This table holds the calculated band gaps of 9 crystals of space group Pm-3m that contain sulfur. The calculations were done in GPAW at the PBE0@PBE level. The crystal structures had been relaxed with PBEsol before these calculations. No calculation is involved in the mean atomic mass. It is fixed by the formula.

```json
[
  {"crystal": "Li8SeS3", "band gap (eV)": 4.65, "mean atomic mass (u)": 19},
  {"crystal": "Li8Se3S", "band gap (eV)": 4.47, "mean atomic mass (u)": 27},
  {"crystal": "Ca4SO3", "band gap (eV)": 5.33, "mean atomic mass (u)": 30},
  {"crystal": "Ca4S3O", "band gap (eV)": 4.47, "mean atomic mass (u)": 34},
  {"crystal": "BaMg3S4", "band gap (eV)": 2.83, "mean atomic mass (u)": 42},
  {"crystal": "Ba3MgS4", "band gap (eV)": 2.29, "mean atomic mass (u)": 71},
  {"crystal": "Ba4TeS3", "band gap (eV)": 3.31, "mean atomic mass (u)": 97},
  {"crystal": "Ba4Te3S", "band gap (eV)": 2.99, "mean atomic mass (u)": 121},
  {"crystal": "Pb4SeS3", "band gap (eV)": 1.27, "mean atomic mass (u)": 125}
]
```

In most cases, the crystal with the larger band gap has the lower mean atomic mass. An exception: Ba4TeS3 has a band gap of 3.31 eV and BaMg3S4 one of 2.83 eV, so the band gap of Ba4TeS3 is larger. Even so, the mean atomic mass of Ba4TeS3 (97 u) is higher than that of BaMg3S4 (42 u). Ca4SO3 has the largest band gap of all entries (5.33 eV), while Pb4SeS3 has the smallest (1.27 eV). Among the entries, 4 crystals contain barium. Their band gap averages 2.85 eV, and that of the other crystals 4.04 eV.